Results on band gaps for crystals that contain oxygen

This report covers 8 crystals that contain oxygen. Their band gaps were obtained from HSE06@PBE calculations carried out in GPAW 26.7.0 and are given in the following table. Structural relaxation had been carried out in advance with r2SCAN, and the resulting geometries were used as given. The column for mean atomic mass requires no calculation, since it is determined by the formula.

| crystal | structure | band gap (eV) | mean atomic mass (u) |
|---|---|---|---|
| WMoO6 | P4mm | 1.80 | 47.0 |
| YAl2BiO6 | P-3m1 | 3.02 | 44.8 |
| KSn2BiO6 | P4/mmm | 3.35 | 58.1 |
| NaTaO3 | Amm2 | 4.15 | 50.4 |
| HfWO5 | C2 | 4.27 | 63.2 |
| SrHf2PbO6 | P4/mmm | 4.61 | 74.8 |
| Si6GeSnO16 | C2/m | 5.65 | 25.7 |
| SiO2 | rutile | 7.69 | 20.0 |

The largest band gap in the table belongs to SiO2 (7.69 eV), the smallest to WMoO6 (1.80 eV). The values of mean atomic mass and band gap do not appear to be related in any systematic way here.